Here we give calculated mean nearest-neighbour distance and surface energy for 12 films with (11-20) faces that contain nitrogen. All values come from MACE-MPA-0 runs in MACE.

```
crystal,crystal structure,film,mean nearest-neighbour distance (Å),surface energy (J/m²)
Ti2CN(11-20),R-3m,4.5 Å,2.058,3.41
BN(11-20),wurtzite,7.6 Å,1.504,2.81
ScAlN2(11-20),R-3m,4.5 Å,2.058,2.58
TiVCN(11-20),R3m,5.9 Å,1.970,2.51
WMoN(11-20),R3m,7.2 Å,2.075,2.26
ZrHfNbN3(11-20),P3m1,6.4 Å,2.136,2.18
Ga3AlN4(11-20),P3m1,4.7 Å,1.869,1.75
AlWN2(11-20),P3m1,7.4 Å,1.901,1.46
TaWN2(11-20),P3m1,6.0 Å,1.982,1.07
CdGeN2(11-20),P3m1,6.6 Å,1.931,0.70
Ga2PN(11-20),P3m1,7.1 Å,2.015,0.40
Ga2AsN(11-20),P3m1,7.2 Å,2.103,0.18
```

In this set, the mean nearest-neighbour distance is largest for ZrHfNbN3(11-20) (2.136 Å) and smallest for BN(11-20) (1.504 Å). Comparing mean nearest-neighbour distance with surface energy across the table reveals no clear pattern.